**Crystals of space group P-1 that contain oxygen and their formation energy, volume per atom and maximum atomic spin moment**

Here we look at 6 crystals of space group P-1 that contain oxygen. For each one, PBE+U calculations in VASP 6.6.1 gave the formation energy, volume per atom and maximum atomic spin moment shown in the table. Whether all of these crystals can be made is beyond what such calculations show, and some are only known on paper.

```json
[
  {"crystal": "Li2Cr3CoO8", "formation energy (eV/atom)": -2.08, "volume per atom (Å³)": 10.1, "max. spin moment of an atom (μB)": 2.93},
  {"crystal": "VAg2AsO6", "formation energy (eV/atom)": -1.51, "volume per atom (Å³)": 14.1, "max. spin moment of an atom (μB)": 0.00},
  {"crystal": "V2Ni3P2O14", "formation energy (eV/atom)": -2.01, "volume per atom (Å³)": 12.0, "max. spin moment of an atom (μB)": 1.73},
  {"crystal": "Cs2Fe2Ru2O7", "formation energy (eV/atom)": -1.33, "volume per atom (Å³)": 24.2, "max. spin moment of an atom (μB)": 4.04},
  {"crystal": "LiFeMo2O8", "formation energy (eV/atom)": -2.06, "volume per atom (Å³)": 14.1, "max. spin moment of an atom (μB)": 4.32},
  {"crystal": "La4MgV3O12", "formation energy (eV/atom)": -3.33, "volume per atom (Å³)": 12.5, "max. spin moment of an atom (μB)": 1.86}
]
```

Start with the extremes: the formation energy is highest for Cs2Fe2Ru2O7, at -1.33 eV/atom, and lowest for La4MgV3O12, at -3.33 eV/atom. As a rule, the higher the formation energy, the larger the volume per atom, though not without exceptions. An exception is Li2Cr3CoO8: its formation energy is higher than that of La4MgV3O12 (-2.08 eV/atom against -3.33 eV/atom), yet its volume per atom is smaller (10.1 Å³ against 12.5 Å³).